The values below are mean nearest-neighbour distance and density of 17 crystals that contain germanium, computed with MS2 as implemented in VASP.

| crystal | mean nearest-neighbour distance (Å) | density (g/cm³) |
|---|---|---|
| Ge4SnPb4C (R3m) | 2.58 | 7.29 |
| Ca2Ge (antifluorite) | 3.10 | 2.76 |
| Li2MoGeO6 (R-3) | 1.91 | 4.86 |
| Ge2TeS (P4/mmm) | 2.84 | 5.53 |
| SiGe5Sn2 (P3m1) | 2.51 | 5.13 |
| CdGeSe2 (P4/mmm) | 2.81 | 6.43 |
| Pd2SiGe (P4mm) | 2.51 | 8.88 |
| ScGeSbTe4 (I-4m2) | 2.94 | 5.98 |
| MgGeN2 (P3m1) | 1.89 | 4.30 |
| ZrTaSiGe (Pmm2) | 2.66 | 9.04 |
| SrGeO3 (cubic perovskite) | 2.07 | 6.15 |
| GeSnO3 (cubic perovskite) | 2.17 | 6.19 |
| GeSn2 (fluorite) | 2.96 | 6.43 |
| SiGe2SnO8 (C2/m) | 1.85 | 6.02 |
| WGe2 (I4/mmm) | 2.67 | 12.27 |
| SrPd2Ge2 (I4/mmm) | 2.68 | 7.52 |
| Ca3GeAs (Pm-3m) | 2.96 | 2.71 |

The largest mean nearest-neighbour distance in the table belongs to Ca2Ge (3.10 Å), the smallest to SiGe2SnO8 (1.85 Å). No clear tendency links the density of these crystals to their mean nearest-neighbour distance.